### Table of ionisation energy, electron affinity and band gap: films with (110) faces

The ionisation energy, electron affinity and band gap of 18 films with (110) faces were computed with VASP 6.6.1, using r2SCAN, and are shown in the following table. We took the crystal structures from an earlier relaxation with PBE.

| crystal | crystal structure | film | ionisation energy (eV) | electron affinity (eV) | band gap (eV) |
|---|---|---|---|---|---|
| GeSnO4(110) | I4_1md | 9.4 Å | 8.4 | 6.4 | 2.000 |
| PtSnSe4(110) | Imma | 5.4 Å | 5.5 | 5.3 | 0.229 |
| CdPdO2(110) | Pmna | 7.0 Å | 5.4 | 4.7 | 0.646 |
| In2SbP(110) | – | 9 Å, P at the surface | 5.1 | 4.4 | 0.664 |
| InAs(110) | zinc blende | 13.1 Å | 5.1 | 4.3 | 0.771 |
| AlSb(110) | zinc blende | 11.0 Å | 5.1 | 4.3 | 0.803 |
| GaN(110) | zinc blende | 9.7 Å | 6.0 | 4.2 | 1.803 |
| AgInTe2(110) | I-42d | 9.3 Å | 5.4 | 4.1 | 1.276 |
| GaP(110) | zinc blende | 7.8 Å | 5.6 | 4.1 | 1.555 |
| InSb(110) | zinc blende | 11.7 Å | 4.8 | 4.0 | 0.774 |
| SiGe(110) | zinc blende | 11.9 Å, H-capped | 4.7 | 3.4 | 1.257 |
| AlN(110) | rock salt | 12.9 Å | 4.7 | 3.2 | 1.513 |
| SnPb2S3(110) | I4/mmm | 11.9 Å | 4.5 | 3.1 | 1.424 |
| GeSiC2(110) | I-42d | 11.1 Å, H-capped | 5.0 | 2.6 | 2.375 |
| Na2Se(110) | – | 10 Å, Na at the surface | 4.8 | 2.2 | 2.547 |
| BaS(110) | rock salt | 6.8 Å | 3.6 | 2.1 | 1.511 |
| BaCl2(110) | fluorite | 10.3 Å | 6.6 | 1.0 | 5.537 |
| Rb2BrCl(110) | P4/mmm | 11.6 Å | 5.7 | 1.0 | 4.649 |

- The largest band gap in the table belongs to BaCl2(110), at 5.537 eV. The smallest belongs to PtSnSe4(110), at 0.229 eV.
- If one sorts the crystals by band gap, the electron affinity mostly moves the other way: a larger band gap tends to come with a smaller electron affinity.
- Compare GeSnO4(110) with InSb(110). The band gap of GeSnO4(110) is larger (2.000 eV against 0.774 eV), while its electron affinity is larger (6.4 eV against 4.0 eV), contrary to the tendency.